This table contains 12 point defects in crystals that contain selenium. Their maximum gap near the Fermi level and change in volume per atom were not taken from experiment but calculated with PBEsol in the unnamed plane-wave code.

\begin{tabular}{lrrrr}
\hline
crystal & crystal structure & defect & max. gap near the Fermi level (eV) & change in volume (\%) \\
\hline
Zn5Se2S3 & R3m & Br-doped, cell of 30 atoms & 1.2 & 3.436 \\
Zn2GaAgSe4 & I-42m & Sn-doped, cell of 32 atoms & 0.4 & 2.367 \\
Cd10Se9S & Cm & I-doped, cell of 40 atoms & 0.4 & 2.219 \\
Zn4SeS3 & R3m & Hg-doped, cell of 32 atoms & 1.4 & 1.767 \\
MgCdSeS & P3m1 & In-doped, cell of 36 atoms & 1.4 & 1.063 \\
ZnSe & wurtzite & Ag-doped, cell of 36 atoms & 1.1 & 0.621 \\
Zn3Al2Se6 & R3 & Sc-doped, cell of 44 atoms & 1.8 & 0.483 \\
Zn4CdTe4Se & Imm2 & Hg-doped, cell of 50 atoms & 0.9 & 0.087 \\
MgSe & zinc blende & Ag-doped, cell of 54 atoms & 2.0 & -0.020 \\
CdSe & zinc blende & Ga-doped, cell of 32 atoms & 0.4 & -0.138 \\
In2SeS2 & Cc & 12.5\% Cl & 1.3 & -0.337 \\
ZnIn2Se4 & I-4 & 10\% Cd, +0.75\% biaxial strain in the (001) plane & 1.0 & -0.601 \\
\hline
\end{tabular}

Within this set of crystals, the maximum gap near the Fermi level cannot be inferred from the change in volume per atom, since no clear connection between the two is present.